**Results for density and volume per atom of crystals of three elements**

This table contains 9 crystals of three elements. Their density and volume per atom were computed in VASP with PBEsol. Unlike the other columns, the mean atomic mass follows directly from the formula.

| crystal | mean atomic mass (u) | density (g/cm³) | volume per atom (Å³) |
|---|---|---|---|
| Hf8AlGe3 (P422) | 139.40 | 12.2 | 19.0 |
| VPb3N3 (Cmcm) | 102.08 | 9.3 | 18.1 |
| In6FeOs (Pmn2_1) | 116.87 | 9.1 | 21.4 |
| Fe6CuSn4 (R-3m) | 79.41 | 8.8 | 14.9 |
| HfTiSi2 (Pmm2) | 70.63 | 7.3 | 16.1 |
| Al5Cu2Ru3 (P2/m) | 56.52 | 7.2 | 13.1 |
| Sn2TeSe (R-3m) | 111.00 | 6.4 | 28.6 |
| Sr2MnO4 (I4/mmm) | 42.02 | 5.6 | 12.5 |
| NaClO4 (P4_2/nmc) | 20.41 | 2.4 | 14.1 |

The smallest volume per atom was calculated for Sr2MnO4 and the largest for Sn2TeSe, with values of 12.5 Å³ and 28.6 Å³ respectively. Crystals with a larger volume per atom tend to have a higher mean atomic mass as well. This tendency is not followed by Sn2TeSe and Hf8AlGe3. Although Sn2TeSe has the larger volume per atom (28.6 Å³, compared with 19.0 Å³ for Hf8AlGe3), its mean atomic mass of 111.00 u is lower than the 139.40 u of Hf8AlGe3.